# Table of maximum zone-centre phonon frequency without LO shift, volume per atom and formation energy for crystals that contain tin

The table lists the maximum zone-centre phonon frequency without LO shift, volume per atom and formation energy of 13 crystals that contain tin. All values were calculated with MACE-MPA-0 in MACE 0.3.16.

\begin{tabular}{lrrr}
\hline
crystal & max. phonon at Γ, no LO shift (cm⁻¹) & volume per atom (Å³) & formation energy (eV/atom) \\
\hline
HfTiSnPbO6 (F-43m) & 791.1 & 13.302 & -2.52 \\
KYSn2O6 (I-42m) & 703.0 & 13.249 & -2.19 \\
TiGe2SnO6 (R3m) & 677.0 & 13.442 & -1.91 \\
TaSn2BiO6 (P4/mmm) & 763.0 & 15.440 & -1.58 \\
BaSnSeO2 (P4/mmm) & 320.7 & 20.573 & -1.55 \\
K2HgSnBr6 (P4/mmm) & 132.3 & 37.514 & -1.18 \\
K2SnI6 (P4/mnc) & 145.8 & 44.621 & -1.01 \\
CaLi4ZnSn2 (R-3m) & 336.5 & 19.951 & -0.37 \\
Ni6Cu2AuSn3 (P-3m1) & 206.9 & 13.858 & -0.13 \\
PtSi5SnC5 (P3m1) & 784.8 & 12.555 & -0.03 \\
In3Ag3SnSb (Pmm2) & 134.6 & 24.334 & 0.06 \\
GaFe4Os2Sn (Amm2) & 218.6 & 13.763 & 0.16 \\
VGe2Sn (Pmm2) & 276.5 & 23.270 & 0.42 \\
\hline
\end{tabular}

For HfTiSnPbO6, the maximum zone-centre phonon frequency without LO shift is 791.1 cm⁻¹. No other crystal here reaches that. At the other end stands K2HgSnBr6, with 132.3 cm⁻¹. In most pairs of crystals, the one with the higher maximum zone-centre phonon frequency without LO shift has the smaller volume per atom. BaSnSeO2 and Ni6Cu2AuSn3 break the tendency. With 320.7 cm⁻¹, the maximum zone-centre phonon frequency without LO shift of BaSnSeO2 is higher than the 206.9 cm⁻¹ of Ni6Cu2AuSn3. Its volume per atom, 20.573 Å³, is larger than the 13.858 Å³ of Ni6Cu2AuSn3. Averaged over the 5 crystals that contain oxygen, the maximum zone-centre phonon frequency without LO shift is 651.0 cm⁻¹. Averaged over the others, it is 279.5 cm⁻¹. The maximum zone-centre phonon frequency without LO shift is almost equal for K2HgSnBr6 (132.3 cm⁻¹) and In3Ag3SnSb (134.6 cm⁻¹). The volume per atom is not: 37.514 Å³ for K2HgSnBr6, 24.334 Å³ for In3Ag3SnSb.